**Calculated elastic constant C33, lattice parameter a and Young's modulus of crystals of space group P3m1 that contain sulfur**

The table below lists the elastic constant C33, lattice parameter a and Young's modulus of 6 crystals of space group P3m1 that contain sulfur, all calculated with PBE+D3(BJ) in VASP 6.6.1.

| crystal | C33 (GPa) | a (Å) | Young's modulus (GPa) |
|---|---|---|---|
| Sn2TeSeS2 | 32 | 3.80 | 42 |
| Ga3InS4 | 38 | 3.65 | 51 |
| TiSnSeS3 | 39 | 3.56 | 63 |
| Hf2Se3S | 46 | 3.68 | 66 |
| SiSeS | 37 | 3.37 | 77 |
| TaWSe3S | 70 | 3.32 | 89 |

Sn2TeSeS2 comes out with the largest lattice parameter a in the table, 3.80 Å, whilst TaWSe3S has the smallest lattice parameter a, 3.32 Å. On the whole, crystals with a higher Young's modulus have a smaller lattice parameter a, although the pattern is not perfect. Hf2Se3S and Ga3InS4 are a case where the tendency fails, since Hf2Se3S has the higher Young's modulus (66 GPa compared with 51 GPa) but a lattice parameter a that is larger (3.68 Å compared with 3.65 Å).